**Point defects in crystals that contain beryllium and their maximum gap near the Fermi level, defect formation energy and outward shift of the neighbours**

For 11 point defects in crystals that contain beryllium we compute the maximum gap near the Fermi level, defect formation energy and outward shift of the neighbours with r2SCAN, using the unnamed plane-wave code, and collect the results in the table below.

```
crystal,crystal structure,defect,max. gap near the Fermi level (eV),defect formation energy (eV),mean outward shift of neighbours (Å)
RbBe2BO3F2,R32,"Be vacancy, cell of 35 atoms",5.9,10.957,0.110
ZnBe5O6,Cm,"O vacancy (site 1 of 6), cell of 35 atoms",3.3,8.038,0.005
KBe2BO3F2,R32,"K vacancy, cell of 35 atoms",7.2,7.117,0.167
Be4Se3S,P-43m,"Be vacancy, cell of 63 atoms",2.7,4.120,0.041
Zn3Be2SeS4,R3m,"S vacancy (site 4 of 4), cell of 39 atoms",1.2,4.029,-0.222
Zn2BeTeSe2,P3m1,"Zn vacancy (next to 4 Se), cell of 23 atoms",2.1,3.272,-0.072
ZnBe2Cd3Te6,P1,"Te vacancy (site 4 of 6), cell of 35 atoms",1.9,3.022,-0.001
MgBe2As2,P-3m1,"Be-on-Mg antisite, cell of 45 atoms",0.9,1.940,-0.017
BeCdGe2As4,I-4,"Ge-on-As antisite, cell of 32 atoms",0.3,1.059,-0.006
BeCd3Se2S2,Cmm2,"Cd-on-Be antisite, cell of 32 atoms",1.7,0.415,0.356
Ca2Be4As3P,Cm,"P-on-As antisite (site 3 of 3), cell of 50 atoms",0.9,-0.218,-0.065
```

The K vacancy in KBe2BO3F2 shows the largest maximum gap near the Fermi level in the table (7.2 eV), while the Ge-on-As antisite in BeCdGe2As4 shows the smallest (0.3 eV). A larger maximum gap near the Fermi level tends to go with a higher defect formation energy in this table.

Compare the Te vacancy in ZnBe2Cd3Te6 with the S vacancy in Zn3Be2SeS4. The maximum gap near the Fermi level of the Te vacancy in ZnBe2Cd3Te6 is larger (1.9 eV against 1.2 eV), while its defect formation energy is lower (3.022 eV against 4.029 eV). The mean maximum gap near the Fermi level is 5.5 eV among the 3 crystals that contain oxygen and 1.5 eV among the others.

Each defect is neutral, and its energy counts atoms as exchanged with the pure elements.